Here I report calculated volume per atom, net spin moment per atom and band gap for 10 crystals of 5 elements. All values come from r2SCAN calculations carried out in the unnamed code.

| crystal | structure | volume per atom (Å³) | net moment per atom (μB) | band gap (eV) |
|---|---|---|---|---|
| BaCaRuBO6 | F-43m | 10.61 | 0.300 | 0.25 |
| ZrHfNbVO8 | I-4 | 10.79 | 0.167 | 0.82 |
| Li4MnFe3As4O16 | Pm | 11.21 | 0.607 | 0.72 |
| Li2MnFeAs2O8 | Pmc2_1 | 11.32 | 0.643 | 0.70 |
| MnFe4Co6Ni4Pd | Fmmm | 11.48 | 1.812 | 0.00 |
| Mn2FeCo2Ni2Cu | P4mm | 11.63 | 1.823 | 0.00 |
| HfTiNbVO8 | Cm | 12.49 | 0.167 | 0.60 |
| MnCo2Ni2Pt2Ru | P4/mmm | 12.77 | 1.336 | 0.00 |
| Ba2Fe2H2Se2O | I4/mmm | 18.95 | 0.889 | 0.00 |
| TiZnCu2Se2S2 | Ama2 | 20.33 | 0.033 | 0.00 |

I find a similar volume per atom for Li2MnFeAs2O8 and MnFe4Co6Ni4Pd, 11.32 Å³ against 11.48 Å³, while the band gap separates them clearly, 0.70 eV against 0.00 eV. As a rule, though not without exceptions, the crystals with a larger volume per atom are those whose band gap is smaller. An exception: Li4MnFe3As4O16 has a larger volume per atom than BaCaRuBO6 (11.21 Å³ against 10.61 Å³), yet its band gap of 0.72 eV is larger than the 0.25 eV of BaCaRuBO6. Among the crystals, 6 contain oxygen. Their mean band gap is 0.52 eV, compared with 0.00 eV for the others.